Films that contain oxygen: electron affinity and band gap

Below are the electron affinity and band gap of 14 films that contain oxygen, all calculated in GPAW at the PBEsol level.

```
crystal	crystal structure	film	electron affinity (eV)	band gap (eV)
Ti5Se2O8(001)	–	12 Å, Se at the surface	5.750	0.45
HfTiO4(100)	–	8 Å, O at the surface	3.843	3.04
Zr5Se2O8(101)	–	15 Å, Se at the surface	4.706	1.25
CdO(100)	P4_2/mnm	9.2 Å	5.292	0.33
SiGeN2O(010)	Cm	7.5 Å	4.687	1.63
ZrO2(001)	Pnma	9.7 Å	4.077	3.40
AlIn2Cu3O6(100)	C2/m	14.1 Å	5.543	0.17
Ge2N2O(110)	Cmc2_1	9.8 Å	4.637	1.98
BaZnSO(100)	Cmcm	7.8 Å	2.570	1.98
ZrHfO4(010)	Pc	15.1 Å	3.607	3.49
Zn2SO(110)	P4/mmm	9.5 Å	4.896	0.56
WO3(11-20)	P6/mmm	12.3 Å	6.362	0.67
MgSn2O5(001)	Cmcm	5.1 Å	5.702	0.22
Ag2O(111)	Pn-3m	10.9 Å	4.635	0.39
```

The band gap is largest for ZrHfO4(010), at 3.49 eV, and smallest for AlIn2Cu3O6(100), at 0.17 eV. The band gap mostly falls as the electron affinity rises: a larger electron affinity tends to come with a smaller band gap. WO3(11-20) goes against this: its electron affinity is larger than that of CdO(100) (6.362 eV against 5.292 eV), yet its band gap is larger (0.67 eV against 0.33 eV). The same holds for Zr5Se2O8(101) relative to Ag2O(111): with 4.706 eV against 4.635 eV, Zr5Se2O8(101) has the larger electron affinity, and its band gap is nevertheless larger, at 1.25 eV against 0.39 eV. Ge2N2O(110) and Ag2O(111) have nearly the same electron affinity (4.637 eV, 4.635 eV) but clearly different band gaps (1.98 eV, 0.39 eV). The 3 crystals that contain zirconium have a mean band gap of 2.71 eV, the others one of 1.04 eV.